Surface energy and work function for a set of films that contain silicon

This table holds calculated values of the surface energy and work function for 16 films that contain silicon. All calculations used PBE and were run in VASP.

```
crystal           crystal structure    film  surface energy (J/m²)  work function (eV)
TiSi(010)                      Cmmm  14.6 Å                   1.15               3.553
Nb2SiN3(10-10)                P-3m1   5.0 Å                   1.66               3.978
HfTiSi2(100)                 Pmn2_1   3.7 Å                   1.92               4.140
WMoSi3Ge(010)                  Amm2   4.6 Å                   1.99               4.367
MnSi(001)                     P2_13   4.5 Å                   2.02               4.403
Co2SiGe(100)                   P2_1  18.1 Å                   1.45               4.509
Si3Ge3SnC(010)                   Cm   9.5 Å                   0.68               4.534
MoSiC2(11-20)                  P3m1   7.8 Å                   1.90               4.558
Pd2SiGe(010)                 Pmn2_1  11.6 Å                   1.20               4.634
Si3GeSnC3(11-20)               P3m1   8.4 Å                   0.78               4.659
TiTaSi4(100)                   Amm2   7.1 Å                   1.75               4.662
TaIrSi(010)                    Pnma   3.8 Å                   2.48               4.698
Ni3PdSiGe(010)               P2_1/m   5.6 Å                   1.64               4.730
PdPtSi2(010)                 Pmc2_1  12.2 Å                   1.87               4.759
NiPtSi2(100)                 Pmn2_1   8.8 Å                   1.58               4.879
Si2SnO6(001)                   C2/c   7.7 Å                   1.76               7.441
```

We see no clear connection between the work function and the surface energy among these crystals. Si2SnO6(001) has the largest work function in the table, 7.441 eV, and TiSi(010) the smallest, 3.553 eV. The work function barely separates Si3Ge3SnC(010) and MoSiC2(11-20), at 4.534 eV and 4.558 eV. The surface energy does: 0.68 J/m² against 1.90 J/m².